### Crystals that contain carbon: volume per atom, minimum optical phonon frequency and maximum zone-centre phonon frequency without LO shift

We ran PET-MAD-S 1.6+D3(BJ) calculations in UPET on 9 crystals that contain carbon, and what you see in the table are the resulting volume per atom, minimum optical phonon frequency and maximum zone-centre phonon frequency without LO shift. Unlike the other values, the mean atomic mass doesn't come from a calculation. The formula fixes it.

| crystal | volume per atom (Å³) | min. optical phonon at Γ (cm⁻¹) | mean atomic mass (u) | max. phonon at Γ, no LO shift (cm⁻¹) |
|---|---|---|---|---|
| C5Br4 (P2_1/c) | 21.2 | 17 | 42.19 | 1510.87 |
| ZrSiC2 (R3m) | 13.3 | 154 | 35.83 | 786.54 |
| H2C6S2I2O (P-1) | 17.2 | 34 | 31.38 | 3170.04 |
| HgH4C3NF2 (P-1) | 9.9 | 40 | 26.61 | 3196.22 |
| Si6SnC7 (R3m) | 11.0 | 85 | 26.52 | 928.89 |
| CaC2 (C2/m) | 16.2 | 113 | 21.37 | 1928.57 |
| Al4C3 (R-3m) | 11.4 | 172 | 20.57 | 883.51 |
| H10C14SNO (P2_1/c) | 9.9 | 29 | 8.90 | 3214.10 |
| H15C14SO (P-1) | 9.4 | 31 | 7.46 | 3171.71 |

For volume per atom, the two ends are C5Br4 at 21.2 Å³ and H15C14SO at 9.4 Å³. So mean atomic mass and volume per atom tend to rise together, and a higher mean atomic mass generally means a larger volume per atom. Against the trend, HgH4C3NF2 has a higher mean atomic mass than Al4C3, 26.61 u against 20.57 u, and a volume per atom that is smaller, 9.9 Å³ against 11.4 Å³.

Whether all of these crystals can be made is a separate question that calculations of this kind do not answer, since some exist only on paper.